The values in the table come from LDA calculations in VASP and give the band gap and effective hole mass of 8 crystals that contain aluminium. For the structures, we rely on a prior relaxation with r2SCAN+D3(BJ). The mean atomic mass in the table is not a result of the calculations but follows from the formula.

```
crystal          structure  mean atomic mass (u)  band gap (eV)  hole mass (mₑ)
AlGa2BN4              Pmm2                 29.16          2.227           1.453
Al8Se5S3                Cm                 44.18          1.144           0.532
Al5Ga3Te3Se3S2          Pm                 64.24          0.876           0.297
Al8Te3Se3S2             Pm                 56.23          0.866           0.331
Al2GaB3N6            P-6m2                 20.01          0.848           0.540
Al6Ga2Te3Se5            Pm                 67.44          0.831           0.347
Al5Ga2InTe3Se5          Pm                 72.93          0.802           0.320
Al4Ga2In2Te3Se5         Pm                 78.42          0.716           0.311
```

The table shows a general tendency for the mean atomic mass to decrease as the band gap increases, although not in every case. The tendency does not hold for Al8Se5S3 and Al2GaB3N6. With 1.144 eV against 0.848 eV, Al8Se5S3 has the larger band gap, yet its mean atomic mass is higher: 44.18 u against 20.01 u. Of the crystals in the table, 5 contain tellurium. Their mean band gap is 0.818 eV, that of the others 1.406 eV. The band gap is largest for AlGa2BN4, at 2.227 eV, and smallest for Al4Ga2In2Te3Se5, at 0.716 eV.